# Table of ionisation energy and mean nearest-neighbour distance for films that contain arsenic

I calculated the ionisation energy and mean nearest-neighbour distance of 11 films that contain arsenic with r2SCAN, using VASP, and collected the results in the following table.

| crystal | crystal structure | film | ionisation energy (eV) | mean nearest-neighbour distance (Å) |
|---|---|---|---|---|
| TaNbAsP(010) | Pc | 14.5 Å | 4.030 | 2.524 |
| TiRhAs(110) | half-Heusler | 10.3 Å | 4.149 | 2.470 |
| PtSbAs(001) | P2_13 | 6.2 Å | 5.006 | 2.500 |
| GaIn4As5(11-20) | R3m | 8.5 Å | 5.166 | 2.570 |
| CdSnAs2(110) | I-42d | 8.7 Å | 5.173 | 2.603 |
| AlGaInAs3(010) | Imm2 | 6.2 Å | 5.239 | 2.490 |
| Ga5As4P(100) | Imm2 | 7.9 Å | 5.281 | 2.394 |
| Al5SbAs3P(010) | Cm | 6.1 Å | 5.461 | 2.424 |
| AlInAsP(11-20) | P3m1 | 6.2 Å | 5.706 | 2.407 |
| Al3AsP2(010) | Imm2 | 17.6 Å | 5.722 | 2.364 |
| PdAs2O6(11-20) | P-31m | 7.4 Å | 6.787 | 1.816 |

At the top end, the ionisation energy of PdAs2O6(11-20) was 6.787 eV. At the bottom end was TaNbAsP(010), with an ionisation energy of 4.030 eV. When the crystals were compared, those with a larger mean nearest-neighbour distance mostly had a lower ionisation energy. This did not hold for CdSnAs2(110) and TiRhAs(110). The mean nearest-neighbour distance of CdSnAs2(110) was larger, 2.603 Å against 2.470 Å, yet its ionisation energy was higher, 5.173 eV against 4.149 eV.